# Results for sheets that contain silicon, mean nearest-neighbour distance and electron affinity

Below, the mean nearest-neighbour distance and electron affinity of 9 sheets that contain silicon are shown. These values were obtained from HSE06+D3 calculations in VASP.

```
crystal                           form  mean nearest-neighbour distance (Å)  electron affinity (eV)
Al2Si4O11                     2 layers                               1.6260                     1.9
ScSiTe3                       2 layers                               2.5515                     4.5
SiBiTe3                       3 layers                               2.5986                     3.9
SiS2       parallel, S over a deeper S                               2.2887                     4.7
SiTe2                         2 layers                               2.5070                     3.7
SiS                           2 layers                               2.1442                     4.5
InSiTe3                       2 layers                               2.5614                     4.3
SiSbTe3                       2 layers                               2.5832                     3.8
YSiTe3                    single layer                               2.5886                     4.5
```

Of all entries, the electron affinity of SiS2 is largest (4.7 eV). That of Al2Si4O11 is smallest (1.9 eV). The mean nearest-neighbour distance and the electron affinity are not related in any clear way here.